Calculated density and volume per atom for crystals that contain selenium

The density and volume per atom in the following table were computed in VASP with PBE, for 9 crystals that contain selenium. The mean atomic mass in the table is not a result of the calculations. It follows directly from the formula.

| crystal | density (g/cm³) | volume per atom (Å³) | mean atomic mass (u) |
|---|---|---|---|
| NiSe (rock salt) | 7.3 | 15.6 | 68.83 |
| Pd4Se3S5 (R3) | 6.1 | 18.7 | 68.57 |
| NbSe4 (P4/mcc) | 5.8 | 23.2 | 81.76 |
| AgSe (Pnma) | 6.7 | 23.3 | 93.42 |
| Mg3ZnSe2S2 (Cm) | 3.1 | 24.2 | 45.04 |
| Mg3TeSeS (Imm2) | 3.1 | 27.8 | 51.92 |
| Ge2Sb2TeSe2S2 (Cm) | 4.9 | 27.8 | 82.05 |
| GeSnSb4Se8 (P1) | 5.2 | 30.1 | 93.58 |
| Mg5Te3Se2 (R3m) | 3.5 | 31.3 | 66.23 |

On the whole, the density tends to be lower where the volume per atom is larger. GeSnSb4Se8 and Mg3ZnSe2S2 go against this. The volume per atom of GeSnSb4Se8 is larger (30.1 Å³ against 24.2 Å³), but its density is higher than that of Mg3ZnSe2S2 (5.2 g/cm³ against 3.1 g/cm³). The mean atomic mass explains why GeSnSb4Se8 comes out denser than Mg3ZnSe2S2 despite its larger volume per atom. Its atoms weigh 93.58 u on average, while those of Mg3ZnSe2S2 weigh 45.04 u. For the 3 crystals that contain tellurium, the average volume per atom is 29.0 Å³. For all the others it is 22.5 Å³. Mg5Te3Se2 has the largest volume per atom in the table, 31.3 Å³, and NiSe the smallest, 15.6 Å³.